**Densities of states near the Fermi level across crystals that contain aluminium**

The rows hold 11 crystals that contain aluminium. Their densities of states near the Fermi level are calculated values, obtained with AM05 in VASP. PBE was used for the relaxation that preceded these calculations. The mean atomic mass was not computed. It is read off the chemical formula.

| crystal | DOS within 0.2 eV of the Fermi level (states/eV per atom) | mean atomic mass (u) |
|---|---|---|
| Al2CoNi (P4/mmm) | 0.545 | 42.9 |
| TiAl2Pt (Heusler) | 0.847 | 74.2 |
| Al2CoPt (P4/mmm) | 0.402 | 77.0 |
| TiAl (P4/mmm) | 0.925 | 37.4 |
| RbAlCuN2 (P-4m2) | 0.563 | 40.8 |
| Al3CoCuRu (Amm2) | 0.476 | 50.7 |
| TiTaAl4 (Amm2) | 0.578 | 56.1 |
| AlCu (C2/m) | 0.305 | 45.3 |
| Y3Ti3Al2C2 (P4mm) | 0.700 | 48.8 |
| TiAl4Cu (Amm2) | 0.340 | 36.6 |
| AlIn3Sb3N (Pmm2) | 0.214 | 93.8 |

Across these rows, mean atomic mass and density of states near the Fermi level vary without a clear pattern. Split the table. The 5 crystals that contain titanium average 0.678 states/eV per atom in density of states near the Fermi level, the remaining ones 0.417 states/eV per atom.